# Density and lattice parameter a calculated for crystals of the CsCl type

For 8 crystals of the CsCl type we calculated the density and lattice parameter a with PET-OMAD-S, using UPET. The results are collected in the table below. Unlike the other columns, the mean atomic mass is obtained from the formula rather than from the calculations.

```
crystal  mean atomic mass (u)  density (g/cm³)  a (Å)
ZnPt                    130.2             15.6   3.03
InAu                    155.9             12.9   3.42
LiAu                    102.0             11.8   3.06
YHg                     144.7              9.8   3.66
VMn                      52.9              7.7   2.84
CsCl                     84.2              4.2   4.06
RbCl                     60.5              3.4   3.89
KCl                      37.3              2.4   3.74
```

Broadly speaking, the density follows the mean atomic mass: where one is higher, the other is usually higher. The comparison of InAu with ZnPt runs counter to this trend. Although InAu has the higher mean atomic mass of the two (155.9 u against 130.2 u), its density is lower (12.9 g/cm³ against 15.6 g/cm³). The lower density of InAu compared with ZnPt, despite its heavier atoms, is explained by its volume per atom: 20.06 Å³ as opposed to 13.89 Å³. The density grows with each step down the group in the series KCl 2.4 g/cm³, RbCl 3.4 g/cm³, CsCl 4.2 g/cm³, in which all other elements are kept the same.